For 11 crystals of space group C2/m that contain oxygen, the bulk modulus, shear modulus, volume per atom and density were calculated with rigid-ion Morse, using LAMMPS, and the results are collected in the table.

```
crystal       bulk modulus (GPa)  shear modulus (GPa)  volume per atom (Å³)  density (g/cm³)
Sr3Ca2O5                   89.30                 49.1                15.566             4.51
SrCa3O4                   105.50                 57.9                14.394             3.92
Sc2SiGeO7                 165.00                 69.5                12.140             3.76
TiZn2SnO6                 147.77                 80.8                12.086             5.40
Sc2Si2O7                  174.09                 84.3                11.658             3.34
Mg2Zn2SiSnO8              154.01                 66.6                10.707             5.03
Mg5ZnSi2O10               147.53                 71.8                10.654             3.49
Mg3MnO4                   156.49                 93.3                 9.870             4.03
ZnSiO3                    186.01                 84.3                 9.588             4.90
MgNiO2                    180.13                108.0                 9.356             5.10
SiGe3O8                   286.79                158.4                 9.139             5.66
```

The shear modulus spans from 49.1 GPa for Sr3Ca2O5 to 158.4 GPa for SiGe3O8. Crystals with a higher shear modulus tend to have a smaller volume per atom. Compare TiZn2SnO6 with Mg2Zn2SiSnO8: although TiZn2SnO6 has the higher shear modulus, 80.8 GPa as opposed to 66.6 GPa, its volume per atom (12.086 Å³) is larger than that of Mg2Zn2SiSnO8 (10.707 Å³). The comparison of Sc2Si2O7 with Mg5ZnSi2O10 shows yet another exception of the same kind. With 84.3 GPa, Sc2Si2O7 has the higher shear modulus (against 71.8 GPa for Mg5ZnSi2O10), and still its volume per atom, 11.658 Å³, is larger than the 10.654 Å³ obtained for Mg5ZnSi2O10.